## Fermi velocity and density of states near the Fermi level of crystals of space group P6/mmm

For 6 crystals of space group P6/mmm, the table gives the Fermi velocity and density of states near the Fermi level as calculated with SCAN in VASP. We relax the crystal structures with PBEsol before these calculations. The column for mean atomic mass comes from the formula alone.

```
crystal	mean Fermi velocity (×10⁵ m/s)	mean atomic mass (u)	DOS within 0.2 eV of the Fermi level (states/eV per atom)
MoB2	6.9	39.19	0.460
LaZn2	4.3	89.89	0.775
TaB2	9.3	67.52	0.307
ErGa2	3.7	102.24	0.764
NbB2	8.6	38.18	0.316
VB2	5.2	24.19	0.369
```

TaB2 shows the highest Fermi velocity in the table, at 9.3 ×10⁵ m/s, while ErGa2 has the lowest, at 3.7 ×10⁵ m/s. Crystals with a higher Fermi velocity mostly have a lower density of states near the Fermi level. The tendency does not hold for MoB2 and VB2. With 6.9 ×10⁵ m/s against 5.2 ×10⁵ m/s, MoB2 has the higher Fermi velocity, yet its density of states near the Fermi level (0.460 states/eV per atom) is higher than that of VB2 (0.369 states/eV per atom).